The values of density, lattice parameter c, mean nearest-neighbour distance and band gap shown here for 9 crystals of space group Pca2_1 come from PBEsol calculations carried out in VASP.

```
crystal  density (g/cm³)  c (Å)  mean nearest-neighbour distance (Å)  band gap (eV)
BeSiN2             3.179   4.68                                 1.71            4.4
InAlN2             5.567   5.28                                 1.95            1.5
ScAlN2             3.547   4.61                                 1.94            1.3
ZnSnO3             6.933   5.26                                 2.02            0.6
IrSbTe            11.170   6.40                                 2.65            0.4
PdPtSe4            8.865   6.14                                 2.54            0.0
PdTeSe             8.101   6.37                                 2.60            0.0
PdPtS4             7.196   5.86                                 2.28            0.0
PdPtTe4            9.476   6.57                                 2.71            0.0
```

Crystals with a larger mean nearest-neighbour distance mostly show a smaller band gap, with some exceptions. Comparing IrSbTe and PdPtS4 shows an exception. The mean nearest-neighbour distance is larger for IrSbTe (2.65 Å) than for PdPtS4 (2.28 Å). The band gap, however, is larger for IrSbTe (0.4 eV) than for PdPtS4 (0.0 eV). The mean band gap is 2.4 eV for the 3 crystals that contain nitrogen and 0.2 eV for all the others.